The following table contains calculated values of the Fermi velocity and density of states near the Fermi level for 10 elemental crystals. The calculations were carried out in Elk with WC+SOC. The structures used here were obtained beforehand by relaxation with PBEsol.

| crystal | structure | mean Fermi velocity (×10⁵ m/s) | DOS within 0.2 eV of the Fermi level (states/eV per atom) |
|---|---|---|---|
| Ag | hcp | 13.0 | 0.29 |
| Au | I4/mmm | 13.1 | 0.30 |
| Na | bcc | 10.6 | 0.46 |
| Hf | hcp | 3.3 | 0.85 |
| Ir | fcc | 7.5 | 0.91 |
| Ru | fcc | 6.9 | 1.05 |
| Rh | fcc | 6.1 | 1.28 |
| Ta | bcc | 6.0 | 1.36 |
| Pt | fcc | 4.0 | 1.59 |
| Pd | fcc | 2.9 | 2.06 |

The density of states near the Fermi level ranges from 0.29 states/eV per atom for Ag to 2.06 states/eV per atom for Pd. A higher Fermi velocity tends to go with a lower density of states near the Fermi level in this table. Rh and Hf run against this tendency. Although Rh has the higher Fermi velocity (6.1 ×10⁵ m/s, compared with 3.3 ×10⁵ m/s for Hf), its density of states near the Fermi level of 1.28 states/eV per atom is higher than the 0.85 states/eV per atom of Hf.